The following table holds net spin moments per atom of 13 crystals that contain chlorine, as computed with rVV10 in VASP. We take the mean atomic mass from the formula, not from the calculations.

| crystal | structure | net moment per atom (μB) | mean atomic mass (u) |
|---|---|---|---|
| MnPbCl6 | Pmma | 0.49 | 59.4 |
| CrAlCl2O2 | Pmm2 | 0.50 | 30.3 |
| VCl2 | CdI2 type | 1.00 | 40.6 |
| CoCl2 | CdI2 type | 1.00 | 43.3 |
| MnCl3 | P3_212 | 1.00 | 40.3 |
| TiCrCl2O2 | Pmm2 | 0.67 | 33.8 |
| FeClO | P2/c | 0.00 | 35.8 |
| MgMnBr2Cl2 | C2/m | 0.83 | 51.7 |
| WMoSb2Cl2 | P-6m2 | 0.09 | 99.0 |
| MnCl3 | R3 | 0.25 | 40.3 |
| VMoCl6 | P-31m | 0.45 | 44.9 |
| MnCl2 | R-3m | 0.00 | 41.9 |
| VCl2 | C2/m | 0.00 | 40.6 |

Comparing the mean atomic mass with the net spin moment per atom across the table reveals no clear pattern. VCl2 (CdI2 type) matches MnCl3 (R3) closely in mean atomic mass (40.6 u against 40.3 u) but not in net spin moment per atom, where it has 1.00 μB against 0.25 μB.